The table lists 8 point defects in crystals that contain nitrogen with their outward shift of the neighbours and maximum shift of a host atom. All values were calculated with PET-MAD-S 1.6 in UPET.

| crystal | crystal structure | defect | mean outward shift of neighbours (Å) | max. shift of a host atom (Å) |
|---|---|---|---|---|
| Al2Ga2PN3 | P3m1 | Ga vacancy (4-fold site), cell of 31 atoms | 0.136 | 0.217 |
| Hf2CN | R-3m | Hf vacancy, cell of 27 atoms | 0.110 | 0.137 |
| ZrHf2CN2 | Imm2 | Hf vacancy (site 2 of 2), −1% biaxial strain in the (001) plane, cell of 29 atoms | 0.104 | 0.119 |
| Hf2Ti4C3N3 | Cm | Hf vacancy (next to 2 C and 4 N), cell of 35 atoms | 0.061 | 0.140 |
| Hf4InN3 | P6_3/mmc | In-on-Hf antisite (6-fold site), cell of 48 atoms | 0.021 | 0.040 |
| ScAlN2 | C2/m | N vacancy, +1% biaxial strain in the (11-20) plane, cell of 35 atoms | 0.017 | 0.035 |
| TiNb7N8 | Pmm2 | N vacancy (site 3 of 4), cell of 31 atoms | -0.028 | 0.044 |
| In4AsN3 | P-43m | In vacancy, cell of 31 atoms | -0.791 | 2.209 |

The outward shift of the neighbours says little about the maximum shift of a host atom here. The two do not follow each other in any clear way. The largest maximum shift of a host atom belongs to the In vacancy in In4AsN3, with 2.209 Å. The smallest maximum shift of a host atom belongs to the N vacancy in ScAlN2, with 0.035 Å.